For this exercise we take 8 crystals of space group R3 and tabulate their maximum atomic spin moment, band gap and density of states near the Fermi level, values that were calculated with r2SCAN using the unnamed plane-wave code. Before these calculations, the structures were relaxed with PBEsol, a different method.

| crystal | max. spin moment of an atom (μB) | band gap (eV) | DOS within 0.2 eV of the Fermi level (states/eV per atom) |
|---|---|---|---|
| CrFe3Si4 | 1.618 | 0.0 | 0.6 |
| Fe3TeO6 | 3.679 | 0.0 | 0.5 |
| CrCo3Si4 | 1.072 | 0.0 | 0.4 |
| Al2RuBiO6 | 0.580 | 0.0 | 0.4 |
| Co3RuSi4 | 0.433 | 0.0 | 0.4 |
| GaFe2BiO6 | 3.857 | 0.0 | 0.3 |
| CrRu3Si4 | 1.812 | 0.0 | 0.3 |
| TiNiBi2Te6 | 1.081 | 0.0 | 0.2 |

The maximum atomic spin moment ranges from 0.433 μB for Co3RuSi4 up to 3.857 μB for GaFe2BiO6. The density of states near the Fermi level does not follow the maximum atomic spin moment in any obvious way here.

The crystals CrCo3Si4 and TiNiBi2Te6 have nearly the same maximum atomic spin moment, 1.072 μB and 1.081 μB, yet their density of states near the Fermi level differs clearly: 0.4 states/eV per atom against 0.2 states/eV per atom. Averaging the maximum atomic spin moment over the 3 crystals that contain iron gives 3.051 μB, compared with 0.996 μB for the rest.